Calculated maximum shift of a host atom, maximum atomic spin moment and gap between filled and empty levels of point defects in crystals that contain chlorine

Listed here are the maximum shift of a host atom, maximum atomic spin moment and gap between filled and empty levels of 14 point defects in crystals that contain chlorine. Each value was computed with r2SCAN in VASP 6.6.1.

<table>
<tr><th>crystal</th><th>crystal structure</th><th>defect</th><th>max. shift of a host atom (Å)</th><th>max. spin moment of an atom (μB)</th><th>gap between filled and empty levels (eV)</th></tr>
<tr><td>CsCl</td><td>rock salt</td><td>Cs vacancy, cell of 31 atoms</td><td>0.164</td><td>0.102</td><td>0.000</td></tr>
<tr><td>CdCl2</td><td>–</td><td>Cd vacancy, sheet, cell of 35 atoms</td><td>0.057</td><td>0.209</td><td>0.049</td></tr>
<tr><td>K4ICl3</td><td>Pm-3m</td><td>K vacancy (next to 4 Cl and 2 I), cell of 31 atoms</td><td>1.632</td><td>0.295</td><td>0.899</td></tr>
<tr><td>BaClF</td><td>P4/nmm</td><td>Ba interstitial, cell of 25 atoms</td><td>2.139</td><td>0.205</td><td>0.329</td></tr>
<tr><td>Na6BrClO2</td><td>Fm-3m</td><td>Br vacancy, cell of 39 atoms</td><td>0.015</td><td>0.016</td><td>0.138</td></tr>
<tr><td>KFeCl4</td><td>P2_1/c</td><td>O interstitial, cell of 25 atoms</td><td>0.757</td><td>3.903</td><td>1.659</td></tr>
<tr><td>MnH4Cl2O2</td><td>C2/m</td><td>Cu interstitial, cell of 37 atoms</td><td>1.072</td><td>4.404</td><td>0.000</td></tr>
<tr><td>AlCuCl4</td><td>P-42c</td><td>Cu interstitial, cell of 25 atoms</td><td>0.846</td><td>0.170</td><td>0.294</td></tr>
<tr><td>AlCl3</td><td>–</td><td>Al vacancy, sheet, cell of 31 atoms</td><td>0.732</td><td>0.399</td><td>1.127</td></tr>
<tr><td>CsSrCl3</td><td>Cmcm</td><td>Cl vacancy (4-fold site), cell of 29 atoms</td><td>0.119</td><td>0.036</td><td>0.866</td></tr>
<tr><td>Ca3AsCl3</td><td>Pm-3m</td><td>Cl vacancy, cell of 27 atoms</td><td>0.016</td><td>0.032</td><td>0.823</td></tr>
<tr><td>LuYCl6</td><td>P-6</td><td>Cl vacancy (next to 8 Cl, 2 Lu and 1 Y), cell of 23 atoms</td><td>0.356</td><td>0.201</td><td>0.660</td></tr>
<tr><td>Cs2BrCl</td><td>P4/mmm</td><td>Br vacancy, cell of 31 atoms</td><td>0.013</td><td>0.012</td><td>0.699</td></tr>
<tr><td>Li3ClO</td><td>Pm-3m</td><td>Cl vacancy, cell of 39 atoms</td><td>0.014</td><td>0.016</td><td>0.665</td></tr>
</table>

Most pairs of crystals follow one pattern. The one with the larger maximum shift of a host atom also has the larger maximum atomic spin moment. This does not hold for the Ba interstitial in BaClF and the O interstitial in KFeCl4. The Ba interstitial in BaClF has the larger maximum shift of a host atom of the two, 2.139 Å against 0.757 Å. Its maximum atomic spin moment of 0.205 μB is smaller than the 3.903 μB of the O interstitial in KFeCl4. Of these crystals, the Cu interstitial in MnH4Cl2O2 has the largest maximum atomic spin moment, at 4.404 μB. The Br vacancy in Cs2BrCl has the smallest maximum atomic spin moment, at 0.012 μB.